## Formation energies of crystals of four elements

The following table holds calculated values. It gives the formation energies for 12 crystals of four elements. The calculations used LDA in VASP 6.6.1. The mean atomic mass is fixed by the composition. It was not calculated.

| crystal | structure | formation energy (eV/atom) | mean atomic mass (u) |
|---|---|---|---|
| Hf2VIrO8 | Cmm2 | -2.9024 | 60.68 |
| SrLaCuO4 | I4mm | -2.6397 | 50.58 |
| HfW2MoN4 | Pm | -1.0385 | 87.27 |
| Sr2LaZrO6 | Fm-3m | -3.1554 | 50.14 |
| Ca2ScBiO6 | P4/mmm | -2.6001 | 43.01 |
| SiPb4IBr3 | P-43m | -0.1687 | 135.94 |
| RbGaCuAs2 | P-4m2 | -0.1918 | 73.72 |
| TaAlSi2O8 | I-4m2 | -3.1626 | 32.67 |
| Al3B3Sb5P | P3m1 | 0.1961 | 62.76 |
| Cs2SnPbI6 | P4/m | -1.2665 | 135.31 |
| CoRuSiGe | Pmn2_1 | -0.4326 | 65.18 |
| NbIrRu2O8 | Cmm2 | -1.7989 | 51.27 |

As a rule, a higher mean atomic mass goes with a higher formation energy in this table. Cs2SnPbI6 and Al3B3Sb5P form an exception. Cs2SnPbI6 has the higher mean atomic mass of the two, with 135.31 u against 62.76 u. Its formation energy, however, is lower, with -1.2665 eV/atom against 0.1961 eV/atom.

Whether each of these crystals can be made is not shown by these calculations. Some have so far existed only on paper.